The table below lists the band gap and ionisation energy of 8 films that contain selenium, all calculated with PBEsol in VASP 6.6.1.

```
crystal	crystal structure	film	band gap (eV)	ionisation energy (eV)
Cd2As2SeO6(110)	–	11 Å, Se at the surface	1.62	6.350
LiGaSeS(100)	Pmn2_1	5.8 Å	1.94	5.891
Cd2TeSe(110)	–	9 Å, Se at the surface	1.15	5.489
Cd5Te3Se2(100)	I-4m2	6.7 Å	1.24	5.286
ScInSe3(11-20)	P6_3/mmc	6.5 Å	0.77	5.213
Zn3TeSe2(10-10)	–	10 Å, Te at the surface	1.10	4.842
MgSnPbSe3(11-20)	P3m1	8.3 Å	1.13	4.774
Sb4Te3Se3(010)	C2/m	6.2 Å	0.00	4.770
```

Crystals with a larger band gap tend to have a higher ionisation energy as well, although the relation is not strict. Not every pair follows this rule. With 1.13 eV against 0.77 eV, MgSnPbSe3(11-20) has a larger band gap than ScInSe3(11-20), but its ionisation energy is lower: 4.774 eV compared with 5.213 eV.